Calculated density and volume per atom of crystals of two elements

The density and volume per atom given here for 11 crystals of two elements are calculated values (PBEsol, the unnamed code). Values of the mean atomic mass were obtained from the formula, not from the calculations.

```
crystal    structure  density (g/cm³)  volume per atom (Å³)  mean atomic mass (u)
SiO2        P4_2/nmc              2.9                 11.41                 20.03
CsBr       rock salt              3.8                 46.57                106.41
TiO2         anatase              3.9                 11.31                 26.62
InP      zinc blende              4.8                 25.39                 72.90
NbAs     zinc blende              5.9                 23.70                 83.91
Al3Ni5          Amm2              6.9                 11.31                 46.80
SnSb       CsCl type              7.6                 26.18                120.23
Ni2P           P-62m              7.6                 10.76                 49.45
SnO        CsCl type              7.6                 14.65                 67.35
Mn3Sb     Cu3Au type              9.0                 13.27                 71.64
BaRu3     Cu3Au type             10.9                 16.84                110.13
```

- The largest volume per atom in the table is found for CsBr, with 46.57 Å³. The smallest volume per atom is that of Ni2P, with 10.76 Å³.
- For most pairs of crystals in the table, the one with the larger volume per atom also has the higher mean atomic mass.
- An exception is SiO2: its volume per atom is larger than that of Ni2P (11.41 Å³ against 10.76 Å³), yet its mean atomic mass is lower (20.03 u against 49.45 u).